Crystals that contain lead and their calculated extinction coefficients at 193 nm

Calculations with VASP at the TASK level yielded the extinction coefficients at 193 nm reported below for 8 crystals that contain lead. The crystal structures used in these calculations had previously been relaxed at the r2SCAN level. The mean atomic mass requires no calculation, as it is fixed by the chemical formula.

| crystal | structure | extinction coefficient at 193 nm | mean atomic mass (u) |
|---|---|---|---|
| PbTiO3 | cubic perovskite | 1.3 | 60.6 |
| TiPbS3 | cubic perovskite | 2.1 | 70.2 |
| ZrSnPb2O6 | P4/mmm | 1.3 | 72.0 |
| NbSnPb2O6 | P4/mmm | 1.6 | 72.2 |
| HfSnPb2O6 | P4/mmm | 1.3 | 80.8 |
| Ba2PdPbO4 | I4/mmm | 0.7 | 81.5 |
| TiPbSe3 | cubic perovskite | 1.6 | 98.4 |
| PdPb3O4 | I4/mmm | 1.7 | 99.0 |

In this set of crystals, knowing the extinction coefficient at 193 nm gives little indication of the mean atomic mass. Averaged over the 3 crystals that contain titanium, the extinction coefficient at 193 nm is 1.7, compared with 1.3 for the others. Of all entries, TiPbS3 shows the highest extinction coefficient at 193 nm, 2.1, and Ba2PdPbO4 the lowest, 0.7.